Density and volume per atom of elemental crystals

The density and volume per atom in this table come from PBEsol0 calculations in VASP and cover 6 elemental crystals.

```
crystal  structure  density (g/cm³)  volume per atom (Å³)
Mg             hcp              1.8                  22.3
Si         diamond              2.3                  19.9
Ag             fcc             10.6                  16.9
Al             fcc              2.8                  16.2
Si        I4_1/amd              3.2                  14.7
C          diamond              3.6                   5.5
```

Of all entries, Mg has the largest volume per atom, at 22.3 Å³, and C has the smallest, at 5.5 Å³. Where the volume per atom is larger, the density is usually lower. One exception is Ag: its volume per atom is larger than that of Si (I4_1/amd) (16.9 Å³ against 14.7 Å³), yet its density is higher (10.6 g/cm³ against 3.2 g/cm³). I would have expected Ag to be less dense than Si (I4_1/amd), given its larger volume per atom. Its atoms are heavier on average, though (107.9 u against 28.1 u), and with density equal to mean atomic mass over volume per atom, that explains the result.